## Longitudinal speed of sound and density across crystals that contain aluminium

The rows hold 10 crystals that contain aluminium. Their longitudinal speed of sound and density are calculated values, obtained with SevenNet-l3i5 in SevenNet.

| crystal | longitudinal speed of sound (km/s) | density (g/cm³) |
|---|---|---|
| MgAl2O4 (spinel) | 9.435 | 3.46 |
| LaLuAl2O6 (P2_1/c) | 5.618 | 5.94 |
| TiTaAl4 (Amm2) | 5.562 | 5.77 |
| YScAl2N4 (P2/m) | 7.574 | 4.70 |
| AlRh (CsCl type) | 5.766 | 7.94 |
| Zr5Al2C3 (R-3m) | 6.462 | 5.44 |
| Al2Co3Cu3 (R-3m) | 5.595 | 7.42 |
| TiTaAl5Co (P4/mmm) | 5.274 | 5.77 |
| NbAlO4 (Cmmm) | 8.457 | 4.77 |
| AlGaS3 (R-3) | 5.979 | 3.54 |

Crystals with a higher density tend to have a lower longitudinal speed of sound. Compare AlRh with TiTaAl5Co. The density is 7.94 g/cm³ for AlRh and 5.77 g/cm³ for TiTaAl5Co. The longitudinal speed of sound is 5.766 km/s and 5.274 km/s. So AlRh has the higher density and yet the higher longitudinal speed of sound. The highest density belongs to AlRh (7.94 g/cm³), and the lowest density to MgAl2O4 (3.46 g/cm³).

Whether each of these crystals can be made is not shown by such calculations. Some are purely hypothetical.